## Values of minimum optical phonon frequency, maximum zone-centre phonon frequency without LO shift and mean nearest-neighbour distance calculated for crystals of two elements

Calculations with revPBE, carried out in SIESTA, provided the minimum optical phonon frequency, maximum zone-centre phonon frequency without LO shift and mean nearest-neighbour distance of the 7 crystals of two elements given in the table. The mean atomic mass depends only on the chemical formula and is therefore not a result of the calculations.

| crystal | structure | min. optical phonon at Γ (cm⁻¹) | mean atomic mass (u) | max. phonon at Γ, no LO shift (cm⁻¹) | mean nearest-neighbour distance (Å) |
|---|---|---|---|---|---|
| ZnF2 | P4_2/mnm | 45 | 34.46 | 477.09 | 2.095 |
| BaAl4 | I4/mmm | 76 | 49.05 | 326.83 | 2.880 |
| ScAu2 | I4/mmm | 96 | 146.30 | 183.26 | 2.906 |
| SiO2 | P3_221 | 109 | 20.03 | 1103.14 | 1.640 |
| Mg2Sn | antifluorite | 196 | 55.77 | 237.11 | 2.975 |
| Mg4N | Pm-3m | 214 | 22.25 | 406.13 | 2.420 |
| WSi2 | I4/mmm | 256 | 80.00 | 445.07 | 2.624 |

The mean nearest-neighbour distances and maximum zone-centre phonon frequencies without LO shift in the table are broadly anticorrelated: crystals with a larger mean nearest-neighbour distance mostly show a lower maximum zone-centre phonon frequency without LO shift. This trend is not followed by Mg2Sn and ScAu2. For Mg2Sn, the mean nearest-neighbour distance is 2.975 Å and the maximum zone-centre phonon frequency without LO shift is 237.11 cm⁻¹, while for ScAu2 they are 2.906 Å and 183.26 cm⁻¹. Thus the mean nearest-neighbour distance of Mg2Sn is larger, but its maximum zone-centre phonon frequency without LO shift is higher.